### Data memo: effective electron mass, energy above the bulk and minimum direct gap of single layers

Calculations with PBE+D3(BJ) in VASP gave the effective electron mass, energy above the bulk and minimum direct gap shown below for 12 single layers.

| crystal | electron mass (mₑ) | energy above the bulk (J/m²) | minimum direct gap (eV) |
|---|---|---|---|
| WPBr | 1.4 | 1.014 | 0.42 |
| Hf4TiS10 | 0.6 | 0.418 | 0.64 |
| Sb6Te6Se2S | 0.1 | 0.460 | 0.90 |
| Bi2S2O | 0.1 | 0.711 | 0.96 |
| SnSe2 | 0.3 | 0.360 | 1.11 |
| HfS3 | 0.4 | 0.409 | 1.15 |
| Bi2Se3 | 0.1 | 0.402 | 1.31 |
| HgSnSe2 | 0.4 | 0.460 | 1.39 |
| ZrSn2S6 | 0.7 | 0.334 | 1.40 |
| Bi2SeS2 | 0.1 | 0.362 | 1.42 |
| MgPb3I8 | 0.3 | 0.199 | 2.75 |
| MgI2 | 0.4 | 0.215 | 4.08 |

The energy above the bulk is highest for WPBr, at 1.014 J/m², and lowest for MgPb3I8, at 0.199 J/m². As a rule, the energy above the bulk is lower for the crystals whose minimum direct gap is larger. One exception is HgSnSe2 against SnSe2: HgSnSe2 has the larger minimum direct gap (1.39 eV against 1.11 eV), yet its energy above the bulk is higher (0.460 J/m² against 0.360 J/m²).